Using PBE in ABINIT, the maximum gap near the Fermi level and defect formation energy were calculated for 6 point defects in crystals that contain silver, and these values make up the table below.

```json
[
  {"crystal": "Li2AlAgN2", "crystal structure": "Pmn2_1", "defect": "H interstitial, cell of 25 atoms", "max. gap near the Fermi level (eV)": 0.63, "defect formation energy (eV)": 0.038},
  {"crystal": "Cs2InAgBr6", "crystal structure": "Fm-3m", "defect": "Cs vacancy, cell of 29 atoms", "max. gap near the Fermi level (eV)": 0.52, "defect formation energy (eV)": 4.598},
  {"crystal": "AgCl", "crystal structure": "rock salt", "defect": "O interstitial, cell of 33 atoms", "max. gap near the Fermi level (eV)": 0.90, "defect formation energy (eV)": 1.410},
  {"crystal": "AgBr", "crystal structure": "rock salt", "defect": "Br vacancy, cell of 31 atoms", "max. gap near the Fermi level (eV)": 0.50, "defect formation energy (eV)": 1.718},
  {"crystal": "AgGaS2", "crystal structure": "I-42d", "defect": "Ag vacancy, cell of 31 atoms", "max. gap near the Fermi level (eV)": 1.16, "defect formation energy (eV)": 1.008},
  {"crystal": "Ag4Br3Cl", "crystal structure": "Pm-3m", "defect": "Cl vacancy, cell of 31 atoms", "max. gap near the Fermi level (eV)": 0.56, "defect formation energy (eV)": 2.559}
]
```

The defect formation energy and the maximum gap near the Fermi level appear to be inversely linked, since a higher defect formation energy generally comes with a smaller maximum gap near the Fermi level in this set. The Cs vacancy in Cs2InAgBr6 does not follow this trend, however: its defect formation energy is higher than that of the Br vacancy in AgBr (4.598 eV against 1.718 eV), yet its maximum gap near the Fermi level, 0.52 eV, is larger than the 0.50 eV of the Br vacancy in AgBr. The mean maximum gap near the Fermi level of the other crystals is 0.90 eV, while the 3 that contain bromine reach a mean of 0.53 eV.

Here the defects are neutral, with energies calculated for the exchange of atoms with the pure elements.